Crystals of four elements: maximum zone-centre phonon frequency without LO shift, density, shear modulus and volume per atom

Using UPET at the PET-MAD-S 1.6+D3(BJ) level, we obtain the maximum zone-centre phonon frequency without LO shift, density, shear modulus and volume per atom for 14 crystals of four elements. The table below summarizes them.

| crystal | structure | max. phonon at Γ, no LO shift (cm⁻¹) | density (g/cm³) | shear modulus (GPa) | volume per atom (Å³) |
|---|---|---|---|---|---|
| YSc2InN4 | R3m | 649 | 5.92 | 124.14 | 12.3 |
| AlB2PN2 | Cm | 1404 | 2.27 | 46.41 | 13.1 |
| YGaIn2N4 | Cm | 645 | 6.15 | 47.86 | 15.0 |
| ScAg2BiS4 | P2/m | 288 | 6.04 | 19.82 | 20.5 |
| GaIn2As2N | I-4m2 | 428 | 5.97 | 37.33 | 21.5 |
| TiSn4Se2S8 | P3m1 | 368 | 4.55 | 22.40 | 22.8 |
| TiSn3Se2S6 | Cm | 344 | 4.51 | 27.90 | 23.1 |
| Sc2In2Sb3F3 | C2 | 410 | 4.95 | 9.80 | 24.9 |
| AlIn2As2P | Cm | 411 | 4.81 | 31.55 | 25.2 |
| GaIn3Se3S | P3m1 | 287 | 5.20 | 17.02 | 27.3 |
| SbAsTe2Se | Cm | 207 | 6.16 | 18.43 | 28.6 |
| Mg6Te4SeS | C222 | 329 | 3.56 | 15.22 | 29.8 |
| In4Te2SeS | Pm | 259 | 5.49 | 15.48 | 31.2 |
| ScBi2SbTe6 | R3m | 228 | 6.79 | 19.03 | 33.0 |

On the whole, the volume per atom falls as the shear modulus rises, although the trend admits exceptions. ScBi2SbTe6 and Sc2In2Sb3F3 depart from the trend. With a shear modulus of 19.03 GPa, ScBi2SbTe6 exceeds Sc2In2Sb3F3 (9.80 GPa), yet the volume per atom of ScBi2SbTe6, 33.0 Å³, is larger than that of Sc2In2Sb3F3, 24.9 Å³. A comparison of AlIn2As2P with ScAg2BiS4 gives one more exception. The shear modulus is higher for AlIn2As2P (31.55 GPa) than for ScAg2BiS4 (19.82 GPa), but the volume per atom is larger for AlIn2As2P (25.2 Å³) than for ScAg2BiS4 (20.5 Å³). YSc2InN4 shows the highest shear modulus in the table (124.14 GPa), while Sc2In2Sb3F3 shows the lowest (9.80 GPa). If we separate the 4 crystals that contain nitrogen from the rest, their mean shear modulus is 63.94 GPa, against 19.66 GPa for the remainder.